The table lists the Debye temperature, product of resistivity and mean free path and c-axis Drude plasma energy of 19 crystals that contain silver, which we calculate with PBEsol in the unnamed plane-wave code.

\begin{tabular}{lrrr}
\hline
crystal & elastic Debye temperature (K) & resistivity × mean free path (×10⁻¹⁶ Ω m²) & c-axis Drude plasma energy (eV) \\
\hline
Al3CoAg (P3m1) & 491 & 16.47 & 3.6 \\
TiAgRuW (P4mm) & 326 & 15.49 & 2.1 \\
Al3NiAgIr (P4mm) & 387 & 14.68 & 5.8 \\
NbAlCuAg (P4mm) & 386 & 14.27 & 3.9 \\
Al3CuAg (P3m1) & 316 & 12.94 & 5.7 \\
InAgAu2 (P3m1) & 152 & 12.93 & 6.9 \\
CuAgSn (R-3m) & 214 & 12.42 & 4.7 \\
LiAgGe (P6\_3/mmc) & 244 & 11.51 & 7.6 \\
Sc2GaAg (P4/mmm) & 320 & 11.47 & 4.2 \\
Al2CuAg (P3m1) & 301 & 11.13 & 6.6 \\
TiCu2Ag (I-4m2) & 318 & 11.01 & 2.8 \\
InAg2Au (P-3m1) & 165 & 9.48 & 7.4 \\
CuAgGe2 (P-3m1) & 247 & 8.96 & 6.2 \\
Ta2Ag (CdI2 type) & 238 & 8.80 & 8.7 \\
Ag2AuSn (P-3m1) & 175 & 8.75 & 7.7 \\
TaNbAg2 (P4/mmm) & 239 & 6.75 & 5.1 \\
AgRh3 (P4/mmm) & 409 & 6.09 & 5.7 \\
AgRu3 (I4/mmm) & 453 & 5.77 & 4.1 \\
AgRu3 (P4/mmm) & 427 & 5.08 & 5.0 \\
\hline
\end{tabular}

In most cases, the crystal with the higher c-axis Drude plasma energy has the lower Debye temperature. AgRu3 (P4/mmm) departs from this trend: its c-axis Drude plasma energy is higher than that of TiCu2Ag (5.0 eV against 2.8 eV), yet its Debye temperature is higher (427 K against 318 K). Separating the 3 crystals that contain gold from the rest gives mean values of Debye temperature of 164 K and 332 K, respectively. The Debye temperature ranges from 152 K for InAgAu2 to 491 K for Al3CoAg.